**Point defects in crystals that contain cadmium: change in volume per atom and maximum gap near the Fermi level**

The table below lists the calculated change in volume per atom and maximum gap near the Fermi level of 11 point defects in crystals that contain cadmium. All values were obtained with PBEsol in the unnamed plane-wave code.

```
crystal       crystal structure                                            defect  change in volume (%)  max. gap near the Fermi level (eV)
MgCd5S6                    P3m1                        Te-doped, cell of 36 atoms                   1.8                                1.02
MgCdSeS                    Pmm2                        Br-doped, cell of 32 atoms                   1.8                                1.47
Zn3CdTe4                     Pm                                          8.33% Al                   1.2                                0.91
ZnCd3Te2S2                 Cmm2                        Ga-doped, cell of 32 atoms                   1.1                                0.36
CdAg2SiS4                Pmn2_1                        Se-doped, cell of 32 atoms                   0.9                                0.93
Ga2CdS4                     I-4                         P-doped, cell of 35 atoms                   0.5                                1.21
CdF2                     I4/mmm  4.17% O, −1.2% biaxial strain in the (001) plane                   0.2                                1.75
CdAg2SnSe2S2               Fmm2                                          12.5% Zn                  -0.3                                0.42
CdSiP2                    I-42d                        Ni-doped, cell of 32 atoms                  -0.9                                0.69
CdCN2                      R-3m                                          6.25% Ga                  -1.3                                1.95
Cd5SeS4                     R3m                         N-doped, cell of 30 atoms                  -3.1                                0.60
```

For these crystals, knowing the maximum gap near the Fermi level says little about the change in volume per atom.